## Crystals of space group P-62m: elastic constant C11, elastic constant C33 and formation energy

The following table gives elastic constant C11, elastic constant C33 and formation energy for 18 crystals of space group P-62m. These are calculated values, obtained with UPET 0.3.1 at the PET-OMat-S level.

| crystal | C11 (GPa) | C33 (GPa) | formation energy (eV/atom) |
|---|---|---|---|
| TaC | 401 | 607.74 | −0.20 |
| VIrSi | 335 | 241.10 | −0.61 |
| Ni6Si2C | 310 | 269.10 | −0.28 |
| Mn3Co3AsP2 | 267 | 263.60 | −0.49 |
| Ti3Ni3SiGe2 | 247 | 216.75 | −0.69 |
| PdPtGe | 233 | 171.53 | −0.49 |
| Co2NiIrAs2 | 226 | 174.88 | −0.04 |
| GaPd2 | 209 | 151.50 | −0.59 |
| TaP | 186 | 275.45 | −0.30 |
| Zr6GaTe2 | 172 | 150.92 | −0.60 |
| Pt6Si2Ge | 168 | 203.08 | −0.52 |
| GaAu6Si2 | 118 | 136.28 | 0.07 |
| Y3Te3N | 85 | 107.17 | −1.43 |
| Sc3Te3N | 81 | 110.04 | −1.22 |
| SrLiP | 67 | 96.71 | −0.97 |
| Mg10ZnPb | 52 | 51.25 | −0.01 |
| Tl5AgSe3 | 26 | 18.65 | −0.24 |
| Rb5AgSe3 | 21 | 18.43 | −0.85 |

- For elastic constant C33, the extremes are TaC at 607.74 GPa and Rb5AgSe3 at 18.43 GPa, the former being the highest and the latter the lowest in the table.
- A higher elastic constant C33 tends to go with a higher elastic constant C11, although not in every case.
- This does not hold for every pair. TaP has the higher elastic constant C33 (275.45 GPa against 216.75 GPa for Ti3Ni3SiGe2), yet its elastic constant C11 is lower: 186 GPa against 247 GPa.